Entropy at 298 K, lattice parameter a and elastic constant C44, calculated with PET-OMAD-S in UPET 0.3.1, for 20 crystals of the CsCl type. Values are below.

| crystal | entropy at 298 K (J/(K·mol of atoms)) | a (Å) | C44 (GPa) |
|---|---|---|---|
| AlIr | 27 | 2.9890 | 131.04 |
| OsSi | 27 | 2.9343 | 122.13 |
| AlNi | 26 | 2.8631 | 113.22 |
| GaRu | 33 | 2.9881 | 107.94 |
| InRh | 37 | 3.1883 | 80.61 |
| MgRh | 29 | 3.0813 | 79.58 |
| BeAu | 35 | 2.9291 | 63.49 |
| InNi | 40 | 3.1014 | 62.35 |
| YIr | 39 | 3.3834 | 59.21 |
| ScCu | 37 | 3.2094 | 53.98 |
| YZn | 42 | 3.5211 | 43.17 |
| YCd | 46 | 3.6891 | 39.82 |
| YRh | 39 | 3.3798 | 37.64 |
| LuPd | 49 | 3.3952 | 35.80 |
| YAg | 46 | 3.5809 | 35.73 |
| YHg | 50 | 3.6637 | 35.36 |
| VMo | 27 | 3.0363 | 32.96 |
| CaTl | 48 | 3.8259 | 29.18 |
| SrMg | 44 | 4.1244 | 19.10 |
| CsBr | 58 | 4.2380 | 7.95 |

Lattice parameter a and entropy at 298 K tend to rise together here. There are exceptions. VMo is an exception with respect to BeAu. Its lattice parameter a is larger (3.0363 Å against 2.9291 Å), but its entropy at 298 K is lower (27 J/(K·mol of atoms) against 35 J/(K·mol of atoms)). CsBr has the highest entropy at 298 K in the table, 58 J/(K·mol of atoms). AlNi has the lowest, 26 J/(K·mol of atoms).